Data brief: degree of spin polarisation near the Fermi level and density of states near the Fermi level of crystals that contain oxygen

Below are 13 crystals that contain oxygen with their degree of spin polarisation near the Fermi level and density of states near the Fermi level. All values were calculated with PBE using Quantum ESPRESSO.

| crystal | degree of spin polarisation (%) | DOS within 0.2 eV of the Fermi level (states/eV per atom) |
|---|---|---|
| SrCo2O3 (Cmmm) | 71 | 0.90 |
| BaLaCo2O6 (P4/mmm) | 75 | 0.82 |
| VCrO3 (R32) | 100 | 0.65 |
| LiFeO2 (I4_1/amd) | 19 | 0.61 |
| Na5NiSO2 (P4/mmm) | 100 | 0.61 |
| VBiO3 (R3m) | 98 | 0.59 |
| BaHfFe2O6 (R32) | 52 | 0.51 |
| CaTaFePbO6 (F-43m) | 100 | 0.42 |
| La2ScFeO6 (P4/mmm) | 74 | 0.42 |
| InNiO3 (P4mm) | 10 | 0.39 |
| ZrRuPb2O6 (R3m) | 100 | 0.29 |
| LaMnO3 (cubic perovskite) | 23 | 0.23 |
| MnBiO3 (P4mm) | 82 | 0.15 |

The degree of spin polarisation near the Fermi level is almost equal for BaLaCo2O6 and La2ScFeO6, at 75 % and 74 %, yet their density of states near the Fermi level differs clearly, 0.82 states/eV per atom against 0.42 states/eV per atom. The data show no evident relation between the degree of spin polarisation near the Fermi level and the density of states near the Fermi level.